Calculated minimum optical phonon frequency, shear modulus and transverse speed of sound are tabulated for 8 crystals that contain titanium. Calculations were done with PET-OMat-S in UPET.

| crystal | structure | min. optical phonon at Γ (cm⁻¹) | shear modulus (GPa) | transverse speed of sound (km/s) |
|---|---|---|---|---|
| Zr5TiN6 | Pmmm | 117 | 130.10 | 4.3 |
| Y3TiN4 | Cmmm | 62 | 126.28 | 4.7 |
| Zr2Ti2VN5 | Imm2 | 98 | 113.49 | 4.3 |
| TiTaNbCo9 | P4mm | 104 | 107.62 | 3.3 |
| TiFe3 | P4/mmm | 182 | 73.74 | 3.2 |
| Ti3WSi4 | Pmm2 | 122 | 61.10 | 3.2 |
| TiTaNb2O8 | Cm | 102 | 51.87 | 3.1 |
| HfTiCuBi3 | Pmm2 | 49 | 34.27 | 1.8 |

Where the shear modulus is higher, the transverse speed of sound is usually higher as well. The trend is not followed by Zr5TiN6 and Y3TiN4. The shear modulus of Zr5TiN6 is higher (130.10 GPa, against 126.28 GPa for Y3TiN4), while the transverse speed of sound of Zr5TiN6, at 4.3 km/s, is lower than the 4.7 km/s of Y3TiN4. The mean transverse speed of sound is 4.4 km/s for the 3 crystals that contain nitrogen and 2.9 km/s for all others. The highest transverse speed of sound is found for Y3TiN4 (4.7 km/s), the lowest for HfTiCuBi3 (1.8 km/s).

These calculations do not establish that every crystal listed can be made. Some of them exist only on paper.